The band gaps given here for 10 crystals of three elements were obtained by calculation, using TPSS as implemented in VASP. The calculations use structures that had first been relaxed with r2SCAN+rVV10. The column with the mean atomic mass is derived from the formula of each crystal rather than calculated.

| crystal | structure | mean atomic mass (u) | band gap (eV) |
|---|---|---|---|
| SiGe3C2 | P3m1 | 45 | 0.0 |
| Sn2TeSe3 | P3m1 | 100 | 0.0 |
| GeBi2Se4 | R3m | 115 | 0.3 |
| SnAsBr | P3m1 | 91 | 0.3 |
| Pb2SeS | P4/nmm | 131 | 0.3 |
| B3SbN2 | R32 | 30 | 0.4 |
| Sn2SeS | Pmn2_1 | 87 | 0.7 |
| InB2N3 | Cmcm | 30 | 0.8 |
| CrWO6 | Amm2 | 41 | 1.0 |
| MgH2O2 | P-3m1 | 12 | 4.7 |

There is a tendency, with some exceptions, for the band gap to be smaller in crystals where the mean atomic mass is higher. Compare GeBi2Se4 with SiGe3C2. Although GeBi2Se4 has the higher mean atomic mass (115 u, against 45 u for SiGe3C2), its band gap of 0.3 eV is larger than the 0.0 eV of SiGe3C2. A further exception is Pb2SeS compared with Sn2TeSe3: Pb2SeS has the higher mean atomic mass (131 u against 100 u), yet its band gap of 0.3 eV is larger than the 0.0 eV found for Sn2TeSe3.